## Data on crystals of space group I4_1/amd: band gaps

The following data cover 9 crystals of space group I4_1/amd. Their band gaps were calculated with HSE06, using VASP. All crystal structures were relaxed beforehand with r2SCAN. Mean atomic masses are taken from the formulae and do not come from the calculations.

```
crystal  band gap (eV)  mean atomic mass (u)
Si2C               0.0                  22.7
TiSiS4             1.7                  34.0
LuPO4              8.0                  45.0
LuVO4              4.5                  48.3
SbO2               0.0                  51.3
HfGeO4             6.3                  52.5
Cu2PbO2            1.7                  73.3
LuInN2             2.1                  79.5
BiO2               0.0                  80.3
```

No clear pattern links the band gap to the mean atomic mass in these data.